# Results for crystals that contain silicon: estimated Vickers hardness, volume per atom and Poisson's ratio

The table below lists 8 crystals that contain silicon with their estimated Vickers hardness, volume per atom and Poisson's ratio. All values were calculated with SevenNet-l3i5 in SevenNet 0.13.0.

| crystal | estimated Vickers hardness (GPa) | volume per atom (Å³) | Poisson's ratio |
|---|---|---|---|
| Si4SnC5 (P3m1) | 17 | 11.6 | 0.271 |
| Si9Sn (I-4m2) | 6 | 21.8 | 0.280 |
| Si11C (P3m1) | 7 | 18.8 | 0.287 |
| Si3Ge11Sn2 (Pm) | 4 | 24.5 | 0.302 |
| SiGeSnN4 (I2_12_12_1) | 12 | 12.2 | 0.308 |
| Si5Sn (Cmc2_1) | 4 | 24.2 | 0.310 |
| Si2Ge3Sn (P3m1) | 4 | 24.2 | 0.311 |
| SiSn (Pmma) | 4 | 27.3 | 0.321 |

In most cases, the crystal with the higher estimated Vickers hardness has the lower Poisson's ratio. SiGeSnN4 and Si9Sn go against this tendency. With an estimated Vickers hardness of 12 GPa, SiGeSnN4 is above Si9Sn (6 GPa), while the Poisson's ratio of SiGeSnN4, 0.308, is higher than that of Si9Sn, 0.280. The highest Poisson's ratio in the table belongs to SiSn, with 0.321, and the lowest to Si4SnC5, with 0.271.